## Crystals that contain phosphorus: mean nearest-neighbour distance, estimated Vickers hardness and Poisson's ratio

The table below holds the mean nearest-neighbour distance, estimated Vickers hardness and Poisson's ratio for 15 crystals that contain phosphorus. All values are computed with PET-OMat-S in UPET 0.3.1.

```
crystal             mean nearest-neighbour distance (Å)  estimated Vickers hardness (GPa)  Poisson's ratio
In4SbPN2 (Cm)                                    2.3260                               3.5             0.33
In5As4P (R3m)                                    2.6488                               4.1             0.27
GaIn5P6 (P3m1)                                   2.5284                               4.9             0.27
AlGa3In4As4P4 (P1)                               2.4762                               5.2             0.26
Ga5SbAs3P (R3m)                                  2.4787                               5.6             0.23
Al2Ga3SbAs3P (Cm)                                2.4682                               5.7             0.24
Ga2InAsP2 (Imm2)                                 2.4364                               5.7             0.25
Ga2InP3 (P3m1)                                   2.4091                               6.0             0.26
Al4InAs2P3 (Cm)                                  2.4262                               6.0             0.26
Al5GaAs3P3 (P3m1)                                2.4137                               6.5             0.25
Al3Ga2As2P3 (R3m)                                2.4066                               6.7             0.25
Al4AsP3 (Amm2)                                   2.3959                               6.7             0.26
AlGa4AsP4 (Imm2)                                 2.3973                               7.1             0.24
Ga3AsPN (P2_1)                                   2.1413                               8.4             0.24
B4PN3 (Cm)                                       1.6189                              35.6             0.17
```

I find the largest mean nearest-neighbour distance for In5As4P (2.6488 Å) and the smallest mean nearest-neighbour distance for B4PN3 (1.6189 Å). The mean nearest-neighbour distance and the estimated Vickers hardness tend to run against each other: where the mean nearest-neighbour distance is larger, the estimated Vickers hardness is mostly lower. This does not hold for Al4InAs2P3 and In4SbPN2: Al4InAs2P3 has the larger mean nearest-neighbour distance of the two, 2.4262 Å against 2.3260 Å, and still the higher estimated Vickers hardness, 6.0 GPa against 3.5 GPa.